Computed band gap, volume per atom and density of crystals that contain selenium

We run the unnamed code with PBE on 10 crystals that contain selenium and report their calculated band gap, volume per atom and density in the table.

```
crystal             band gap (eV)  volume per atom (Å³)  density (g/cm³)
MgZn2Se3 (P3m1)             1.411                24.655             4.40
Zn2Hg3Te3Se2 (R3m)          0.000                31.357             6.74
ZnBe3TeSe2S (Cm)            1.755                19.354             4.40
GeSnSe2 (R-3m)              0.000                25.200             5.75
Zn6Be4Te6SeS3 (Pm)          0.534                23.444             4.85
PdSe2 (Pbca)                0.000                20.522             7.13
ZrHfSi2Se2 (P4mm)           0.000                18.987             7.05
ZnCdSe2 (P3m1)              0.609                26.581             5.24
Ti3Se2O4 (C2)               1.392                25.289             2.67
GaInCu2Se4 (I-4)            0.000                24.015             5.42
```

A larger band gap tends to go with a lower density in this set. ZnBe3TeSe2S and Ti3Se2O4 run against this tendency: ZnBe3TeSe2S has the larger band gap of the two (1.755 eV against 1.392 eV), yet its density, 4.40 g/cm³, is higher than that of Ti3Se2O4, 2.67 g/cm³.